# Formation energy and bulk modulus of crystals of two elements

Below are formation energy and bulk modulus for 10 crystals of two elements. These are calculated values, obtained with SOGGA in VASP.

| crystal | structure | formation energy (eV/atom) | bulk modulus (GPa) |
|---|---|---|---|
| TaNb3 | Fm-3m | -0.002 | 191.7 |
| InP | rock salt | -0.023 | 89.6 |
| Nb3W | Fm-3m | -0.033 | 219.1 |
| InAs | rock salt | -0.056 | 76.3 |
| Nb3Mo | Fm-3m | -0.062 | 210.4 |
| PtPb2 | fluorite | -0.125 | 87.9 |
| MnSe | NiAs type | -0.274 | 47.8 |
| NiSe | NiAs type | -0.313 | 144.6 |
| HfSe | NiAs type | -1.226 | 144.7 |
| ZrSe | NiAs type | -1.433 | 135.0 |

For TaNb3 the formation energy is -0.002 eV/atom, the highest value here. For ZrSe it is -1.433 eV/atom, the lowest value. The formation energy does not follow the bulk modulus in any clear way in these data.

NiSe and HfSe have nearly the same bulk modulus, 144.6 GPa and 144.7 GPa. Their formation energies differ clearly: -0.313 eV/atom against -1.226 eV/atom. Mean formation energy: -0.811 eV/atom for the 4 crystals that contain selenium, -0.050 eV/atom for the rest.